**Table of density of states near the Fermi level and volume per atom for crystals that contain titanium**

The values in this table are calculated density of states near the Fermi level and volume per atom for 12 crystals that contain titanium, obtained with PBEsol as implemented in VASP 6.6.1.

```
crystal            DOS within 0.2 eV of the Fermi level (states/eV per atom)  volume per atom (Å³)
HfTiMo2Si4 (Pm)                                                         0.68                 14.71
TiIrSi2 (Pmc2_1)                                                        0.61                 13.94
TiNi2Cu (Heusler)                                                       0.92                 11.75
ZrTiMo2Si4 (Pmm2)                                                       0.51                 15.39
Ti2CN (R-3m)                                                            0.32                  9.60
TiNbAl2Ru (I4mm)                                                        0.73                 15.23
Zr2TiC (P6_3/mmc)                                                       0.63                 16.89
Hf2Ti2N3 (R3m)                                                          0.62                 11.74
TiTaV2C4 (C2/m)                                                         0.44                  9.61
TiTa3 (Cmmm)                                                            1.60                 17.38
TiNbN2 (P4/nmm)                                                         0.44                  9.94
HfTiNb2Si4 (R3m)                                                        0.63                 16.90
```

Where the density of states near the Fermi level is higher, the volume per atom is mostly larger too. The tendency does not hold for TiNi2Cu and ZrTiMo2Si4. Although the density of states near the Fermi level of TiNi2Cu, 0.92 states/eV per atom, is higher than that of ZrTiMo2Si4, 0.51 states/eV per atom, its volume per atom of 11.75 Å³ is smaller than the 15.39 Å³ of ZrTiMo2Si4.

TiNbAl2Ru compared with HfTiNb2Si4 gives a second exception. Its density of states near the Fermi level is higher (0.73 states/eV per atom against 0.63 states/eV per atom), and its volume per atom is nevertheless smaller (15.23 Å³ against 16.90 Å³). Averaged over the 3 crystals that contain nitrogen, the volume per atom is 10.43 Å³. For the rest it is 14.64 Å³.